# Results for sulfur-doped crystals: distance to the site's neighbours and change in volume per atom

In this round I calculated distance to the site's neighbours and change in volume per atom for 9 sulfur-doped crystals using UPET with PET-OMat-S, and I list the values here.

\begin{tabular}{lrrrr}
\hline
crystal & crystal structure & defect & mean distance to neighbours (Å) & change in volume (\%) \\
\hline
BaClF & P4/nmm & S-doped, cell of 24 atoms & 3.359 & 0.66 \\
Na3BrO & Pm-3m & S-doped, cell of 40 atoms & 3.094 & -1.07 \\
TlCl & rock salt & S-doped, cell of 32 atoms & 3.057 & -1.03 \\
Sn2TeSe & R-3m & S-doped, cell of 28 atoms & 2.976 & -0.69 \\
Ga6SbAs2P3 & P3m1 & S-doped, cell of 36 atoms & 2.509 & 0.01 \\
SiGe & R3m & S-doped, cell of 30 atoms & 2.475 & 0.00 \\
MgSiP2 & I-42d & S-doped, cell of 40 atoms & 2.314 & -0.25 \\
CuI & zinc blende & S-doped, cell of 32 atoms & 2.209 & -2.58 \\
ZnSiN2 & P3m1 & S-doped, +3.6\% biaxial strain in the (0001) plane, cell of 36 atoms & 2.087 & 1.39 \\
\hline
\end{tabular}

The change in volume per atom ranges from -2.58 % for S-doped CuI to 1.39 % for S-doped ZnSiN2. Knowing the change in volume per atom of a crystal here tells me little about its distance to the site's neighbours. The 3 crystals that contain silicon have a mean change in volume per atom of 0.38 %, while the others average -0.78 %.